None of the values in this table are measured. The minimum direct gap and effective hole mass of these 15 crystals that contain aluminium come from mBJ calculations carried out in VASP. Keep in mind that the structures were not relaxed with the same method: the relaxation was done with r2SCAN. Unlike the other columns, the mean atomic mass needs no calculation, since the formula alone fixes it.

| crystal | structure | minimum direct gap (eV) | mean atomic mass (u) | hole mass (mₑ) |
|---|---|---|---|---|
| AlGaInAs3 | P3m1 | 1.029 | 73 | 0.213 |
| Al8In2Sb5P5 | Cm | 1.037 | 60 | 0.374 |
| BeAl2SiAs4 | I-42m | 1.869 | 49 | 0.297 |
| Al3Ga3In2N8 | Pm | 2.037 | 39 | 0.826 |
| Al4As3P | I-42m | 2.212 | 45 | 0.336 |
| SrTiAl2O6 | R32 | 2.330 | 29 | 1.541 |
| TaAlPb2O6 | Pmm2 | 2.404 | 72 | 0.604 |
| GaAlP2 | Cm | 2.513 | 40 | 0.424 |
| AlAs | zinc blende | 2.897 | 51 | 0.308 |
| CaAlAsO | P6_3mc | 3.581 | 39 | 0.402 |
| AlInO3 | R3c | 4.272 | 38 | 3.024 |
| CaHfAl2O6 | I-42m | 4.736 | 37 | 1.188 |
| SrHfAl2O6 | I-42m | 4.802 | 42 | 1.181 |
| BaHfAl2O6 | I-42m | 4.848 | 47 | 1.240 |
| LuYAl2O6 | P-3m1 | 5.803 | 41 | 1.764 |

On the whole, effective hole mass and minimum direct gap move in the same direction here. Crystals with a larger effective hole mass mostly show a larger minimum direct gap. The tendency does not hold everywhere. Take Al3Ga3In2N8 and AlAs: Al3Ga3In2N8 has the larger effective hole mass, 0.826 mₑ against 0.308 mₑ, but its minimum direct gap of 2.037 eV is smaller than the 2.897 eV of AlAs. The mean effective hole mass is 1.368 mₑ for the 8 crystals that contain oxygen and 0.397 mₑ for all the others. Of all the crystals listed, AlInO3 has the largest effective hole mass (3.024 mₑ) and AlGaInAs3 the smallest (0.213 mₑ). Do not expect every group to give a clean trend: in CaHfAl2O6 1.188 mₑ, SrHfAl2O6 1.181 mₑ, BaHfAl2O6 1.240 mₑ the effective hole mass does not rise or fall throughout.